**Results for crystals of space group C222 that contain tin: densities of states near the Fermi level**

I used CP2K 2026.2 with PBE to calculate the densities of states near the Fermi level for 7 crystals of space group C222 that contain tin. The table gives the values I obtained. Unlike the other columns, the mean atomic mass comes from the formula and not from the calculations.

```
crystal,DOS within 0.2 eV of the Fermi level (states/eV per atom),mean atomic mass (u)
AuPtSn8,0.403,134
AuPdSn8,0.435,125
PdPtSn8,0.410,125
CuAuSn8,0.438,121
ZnPtSn8,0.471,121
ZnCoSn8,0.479,107
ZnNiSn8,0.490,107
```

The density of states near the Fermi level ranges from 0.403 states/eV per atom for AuPtSn8 to 0.490 states/eV per atom for ZnNiSn8. There is a rough trend in the table. The crystals with a higher density of states near the Fermi level usually have a lower mean atomic mass. For the 3 crystals that contain zinc, I got a mean density of states near the Fermi level of 0.480 states/eV per atom, compared with 0.421 states/eV per atom for all other crystals in the table.